**Results for films with (010) faces: density of states near the Fermi level and work function**

Each of the 12 films with (010) faces in the table was calculated with PBE in Quantum ESPRESSO, and the table gives the resulting density of states near the Fermi level and work function.

| crystal | crystal structure | film | DOS within 0.2 eV of the Fermi level (states/eV per atom) | work function (eV) |
|---|---|---|---|---|
| ZrSi(010) | Cmcm | 19.9 Å | 0.584 | 3.216 |
| Nb3CN2(010) | Immm | 8.8 Å | 0.498 | 3.269 |
| ZrNbZn2(010) | Amm2 | 7.9 Å | 1.169 | 3.495 |
| HfTiSi2(010) | P2_1/m | 9.3 Å | 0.483 | 3.715 |
| TiSi(010) | – | 7 Å, Si at the surface | 0.688 | 3.946 |
| Pd2SiGe(010) | Pmc2_1 | 18.8 Å | 0.395 | 4.344 |
| NiPtSn2(010) | Pnnm | 3.5 Å | 0.749 | 4.414 |
| WMoSi4(010) | Cmmm | 3.9 Å | 1.127 | 4.487 |
| NbW2(010) | Fmmm | 4.6 Å | 1.095 | 4.543 |
| CoNi2PtSi4(010) | – | 12 Å, Co at the surface | 0.475 | 4.620 |
| NbMo(010) | Cmmm | 6.9 Å | 1.053 | 4.657 |
| CrAs(010) | – | 7 Å, As at the surface | 0.703 | 4.758 |

No clear connection between work function and density of states near the Fermi level can be seen among these crystals.